Crystals of three elements: density, net spin moment per atom and mean nearest-neighbour distance

The table lists the density, net spin moment per atom and mean nearest-neighbour distance of 9 crystals of three elements, calculated with PBEsol in Quantum ESPRESSO 7.5.

| crystal | density (g/cm³) | net moment per atom (μB) | mean nearest-neighbour distance (Å) |
|---|---|---|---|
| FePd6Sb (P4/mmm) | 11.287 | 0.6 | 2.723 |
| Mn2CoSb (F-43m) | 9.390 | 1.0 | 2.555 |
| CoNiPt2 (R3m) | 16.165 | 0.8 | 2.514 |
| MnAlNi2 (P4/mmm) | 7.086 | 1.1 | 2.503 |
| Fe2Co2Ni (I4mm) | 8.830 | 1.9 | 2.400 |
| BaCoO3 (P6_3/mmc) | 6.321 | 0.2 | 2.054 |
| MnCoB2 (Pmn2_1) | 7.204 | 0.5 | 1.959 |
| Fe2GeN4 (spinel) | 6.245 | 0.6 | 1.877 |
| MnN2O6 (Pa-3) | 2.667 | 0.6 | 1.358 |

On the whole, the mean nearest-neighbour distance and the density rise together, with a larger mean nearest-neighbour distance mostly matching a higher density. FePd6Sb and CoNiPt2 run against this tendency. FePd6Sb has the larger mean nearest-neighbour distance of the two (2.723 Å against 2.514 Å), yet its density is lower (11.287 g/cm³ against 16.165 g/cm³). The mean nearest-neighbour distance is almost equal for CoNiPt2 (2.514 Å) and MnAlNi2 (2.503 Å), whereas the density is 16.165 g/cm³ and 7.086 g/cm³, respectively. FePd6Sb shows the largest mean nearest-neighbour distance, 2.723 Å. At the other end, MnN2O6 has the smallest mean nearest-neighbour distance, 1.358 Å.